For 12 crystals that contain oxygen, we calculated effective hole mass, volume per atom, formation energy and minimum direct gap with PBEsol as implemented in VASP 6.6.1, and the results are collected below.

| crystal | structure | hole mass (mₑ) | volume per atom (Å³) | formation energy (eV/atom) | minimum direct gap (eV) |
|---|---|---|---|---|---|
| Li3BrO | Pm-3m | 1.0 | 12.2 | −1.789 | 4.30 |
| LiHf2InO6 | R3 | 1.7 | 12.0 | −2.876 | 4.13 |
| ZrHf2O6 | P-3m1 | 0.7 | 10.6 | −3.587 | 3.67 |
| AlGaBi2O6 | R3 | 1.7 | 11.5 | −1.906 | 3.11 |
| Zr2HfTiO8 | Cmm2 | 2.1 | 12.0 | −3.422 | 2.63 |
| BaHfGa2O6 | I-42m | 1.0 | 11.5 | −2.435 | 2.62 |
| Sr3Ti2SnO9 | Cmmm | 1.2 | 12.4 | −2.954 | 2.55 |
| Zr2GeSnO8 | Cmm2 | 1.9 | 11.8 | −2.571 | 2.49 |
| Sc2GaInO6 | P-3m1 | 0.7 | 12.2 | −2.558 | 2.12 |
| AlAgMo2O8 | P2/c | 2.2 | 11.2 | −2.016 | 1.75 |
| SnSiO4 | Pmmm | 1.6 | 10.1 | −2.057 | 1.71 |
| Sc2Cd3SnO8 | Cm | 3.7 | 13.8 | −2.027 | 1.20 |

For the formation energy, the extremes are Li3BrO (−1.789 eV/atom) and ZrHf2O6 (−3.587 eV/atom). Knowing the formation energy of a crystal here tells you little about its effective hole mass. Among the crystals that contain zirconium, 3 in number, the mean formation energy is −3.193 eV/atom. For the other crystals it is −2.291 eV/atom. With formation energies of −2.057 eV/atom and −2.027 eV/atom, SnSiO4 and Sc2Cd3SnO8 are almost alike in this respect, yet their effective hole masses differ clearly (1.6 mₑ and 3.7 mₑ).